This table covers 19 crystals of space group P3m1. For each it gives shear modulus and volume per atom, as calculated with MACE-MPA-0 using MACE.

| crystal | shear modulus (GPa) | volume per atom (Å³) |
|---|---|---|
| Zn7HgS8 | 29 | 21.047 |
| TaNbWP3 | 121 | 15.037 |
| AlIn2Sb2N | 14 | 26.648 |
| Si3Sn13 | 14 | 32.497 |
| ZnSiN2 | 87 | 10.858 |
| ZrHfWN3 | 99 | 11.479 |
| Al2GaCu2 | 35 | 14.969 |
| CoRh7Ru6 | 158 | 13.776 |
| Co3Ag5PdSn3 | 11 | 16.961 |
| GaB3As4 | 44 | 15.859 |
| TiTa2NbN4 | 174 | 10.433 |
| MnFeCo9Pt | 83 | 11.661 |
| VMnAlC | 99 | 11.502 |
| ScAlAsN | 18 | 18.262 |
| V2Ni6Si3Ge | 35 | 11.754 |
| MgCdHg8Se10 | 13 | 30.591 |
| ReWMoO9 | 78 | 14.147 |
| Si2Ge2SnC | 34 | 19.942 |
| AlIn2Sb3 | 19 | 33.939 |

Of these crystals, AlIn2Sb3 has the largest volume per atom, at 33.939 Å³. TiTa2NbN4 has the smallest volume per atom, at 10.433 Å³. The shear modulus and the volume per atom tend to run opposite. A higher shear modulus usually comes with a smaller volume per atom. Not every pair fits. For AlIn2Sb3 the shear modulus is 19 GPa, for Co3Ag5PdSn3 it is 11 GPa, so AlIn2Sb3 has the higher shear modulus. Its volume per atom, 33.939 Å³, is still larger than that of Co3Ag5PdSn3, 16.961 Å³.